Ionisation energy and minimum direct gap of films that contain vanadium

Below you'll find 16 films that contain vanadium with their ionisation energy and minimum direct gap. These are calculated values. The method was PBEsol, run in VASP.

```
crystal,crystal structure,film,ionisation energy (eV),minimum direct gap (eV)
NaLiV2O6(001),C2/c,10.7 Å,7.44,3.08
YVO4(100),I4_1/amd,10.7 Å,7.31,2.96
V2Cd2O7(110),C2/m,10.9 Å,7.24,2.71
VTlO3(010),Pbcm,21.9 Å,6.95,2.65
ScVO4(101),I4_1/a,13.2 Å,6.55,2.50
VSbO4(100),I-4m2,3.9 Å,6.83,2.45
V2Zn2O7(110),C2/m,15.1 Å,7.41,2.24
V2CdO6(010),C2/m,5.3 Å,7.01,2.12
NbVO5(010),Cm,5.5 Å,6.55,1.89
V2O5(010),Pmmn,11.6 Å,6.66,1.67
Ca2VN3(001),C2/c,17.2 Å,4.54,1.57
V2SO4(010),–,"12 Å, S at the surface",6.67,1.32
TaVO5(010),P2_1/m,9.3 Å,6.38,1.10
V2SeO4(010),–,"12 Å, Se at the surface",6.11,1.10
VGe2Sb(11-20),R3m,3.6 Å,4.78,0.41
VNiTe4(010),P2_1/m,3.6 Å,5.04,0.19
```

Crystals with a larger minimum direct gap mostly have a higher ionisation energy as well. It is a tendency, not a strict rule. Compare VTlO3(010) with V2Zn2O7(110). VTlO3(010) has the larger minimum direct gap of the two, 2.65 eV against 2.24 eV. Its ionisation energy is still lower, 6.95 eV against 7.41 eV. For the 13 crystals that contain oxygen, I get a mean minimum direct gap of 2.14 eV. The remaining ones give 0.72 eV. The minimum direct gap ranges from 0.19 eV for VNiTe4(010) to 3.08 eV for NaLiV2O6(001).